Computed maximum gap near the Fermi level and maximum atomic spin moment, point defects in crystals that contain lithium

Below are the maximum gap near the Fermi level and maximum atomic spin moment for 9 point defects in crystals that contain lithium. All values are my own calculations, done with SCAN in VASP. The geometries come from an earlier relaxation with PBE.

```
crystal    crystal structure                                                               defect  max. gap near the Fermi level (eV)  max. spin moment of an atom (μB)
LiNbO3                   R3c                                  Li-on-Nb antisite, cell of 40 atoms                                 2.0                               0.8
NaLiBrCl                 R3m                                         Br vacancy, cell of 27 atoms                                 3.9                               0.0
LiYNCl                   R3m                                     H interstitial, cell of 29 atoms                                 3.2                               0.2
LiIO3                   P6_3                                   Li-on-I antisite, cell of 30 atoms                                 2.4                               0.2
Li2TaSbO6                R-3                                         Ta vacancy, cell of 39 atoms                                 2.5                               0.6
Li2S                    Immm  Bi-doped, +3.6% biaxial strain in the (110) plane, cell of 24 atoms                                 1.4                               0.5
Li2CdGeO4             C222_1                                         Cd vacancy, cell of 31 atoms                                 2.3                               0.5
Na2LiF3                P-3m1                                         Na vacancy, cell of 23 atoms                                 7.5                               0.1
Li2ZrO3                 C2/c                                           Pb-doped, cell of 36 atoms                                 2.9                               0.3
```

Sorting by maximum atomic spin moment roughly reverses the order by maximum gap near the Fermi level, since larger maximum atomic spin moments tend to come with smaller maximum gaps near the Fermi level. The Ta vacancy in Li2TaSbO6 and Bi-doped Li2S go against this. The Ta vacancy in Li2TaSbO6 has the larger maximum atomic spin moment of the two, 0.6 μB compared with 0.5 μB, but its maximum gap near the Fermi level, 2.5 eV, is larger than the 1.4 eV of Bi-doped Li2S. I get the largest maximum gap near the Fermi level for the Na vacancy in Na2LiF3, at 7.5 eV, and the smallest maximum gap near the Fermi level for Bi-doped Li2S, at 1.4 eV. Among the entries, 5 crystals contain oxygen. Their mean maximum gap near the Fermi level is 2.4 eV, while the others average 4.0 eV.